# Calculated band gap and effective hole mass of crystals of two elements

This entry collects band gap and effective hole mass for 12 crystals of two elements. The values come from GLLB-SC calculations carried out in GPAW 26.7.0. Structural relaxation was carried out separately, with PBEsol, before these values were calculated. Mean atomic masses are taken from the chemical formula rather than from the calculations.

| crystal | structure | band gap (eV) | hole mass (mₑ) | mean atomic mass (u) |
|---|---|---|---|---|
| SnS2 | I4/m | 1.338 | 0.9 | 60.9 |
| CdSe | zinc blende | 1.445 | 0.2 | 95.7 |
| ZnTe | zinc blende | 2.096 | 0.2 | 96.5 |
| ZnO | wurtzite | 2.322 | 0.6 | 40.7 |
| CdS | wurtzite | 2.487 | 0.4 | 72.2 |
| GaP | zinc blende | 2.516 | 0.2 | 50.3 |
| BeTe | wurtzite | 3.346 | 0.4 | 68.3 |
| SiC | wurtzite | 3.830 | 0.7 | 20.0 |
| TiO2 | I4_1/amd | 4.258 | 1.8 | 26.6 |
| BeS | zinc blende | 4.915 | 0.5 | 20.5 |
| Li2S | antifluorite | 5.980 | 0.8 | 15.3 |
| MgS | wurtzite | 6.305 | 0.8 | 28.2 |

- Crystals with a larger effective hole mass generally have a lower mean atomic mass, though not without exception.
- SnS2 does not follow this pattern: its effective hole mass is larger than that of BeS (0.9 mₑ against 0.5 mₑ), yet its mean atomic mass is higher (60.9 u against 20.5 u).
- Likewise, CdS has a larger effective hole mass than GaP (0.4 mₑ and 0.2 mₑ respectively), although its mean atomic mass, 72.2 u, is higher than the 50.3 u found for GaP.